Computed mean nearest-neighbour distance, work function and density of states near the Fermi level, films that contain yttrium

Given: the mean nearest-neighbour distance, work function and density of states near the Fermi level of 11 films that contain yttrium, as calculated with PBEsol in the unnamed plane-wave code.

| crystal | crystal structure | film | mean nearest-neighbour distance (Å) | work function (eV) | DOS within 0.2 eV of the Fermi level (states/eV per atom) |
|---|---|---|---|---|---|
| YScSb(101) | – | 7 Å, Y at the surface | 2.962 | 3.006 | 1.727 |
| YTa(001) | – | 10 Å, Ta at the surface | 3.085 | 4.244 | 1.241 |
| CeYAl6(111) | – | 10 Å, Y at the surface | 2.910 | 3.946 | 1.094 |
| YRh2Ge2(100) | I4/mmm | 4.1 Å | 2.471 | 4.429 | 0.783 |
| Y2Ni2Ge(100) | – | 8 Å, Ni at the surface | 2.546 | 3.563 | 0.723 |
| Y5AuTe4(001) | – | 9 Å, Y at the surface | 2.916 | 3.215 | 0.699 |
| YNi(001) | – | 11 Å, Ni at the surface | 2.586 | 3.169 | 0.634 |
| YSn3(111) | Cu3Au type | 5.4 Å | 3.248 | 4.029 | 0.559 |
| YWO4(010) | Cmmm | 13.8 Å | 1.996 | 3.864 | 0.519 |
| YNi2B2C(100) | I4/mmm | 3.5 Å | 1.797 | 4.394 | 0.516 |
| YBi(110) | rock salt | 11.0 Å | 3.075 | 3.911 | 0.333 |

Sorting by density of states near the Fermi level does not sort the crystals by mean nearest-neighbour distance in any clear way.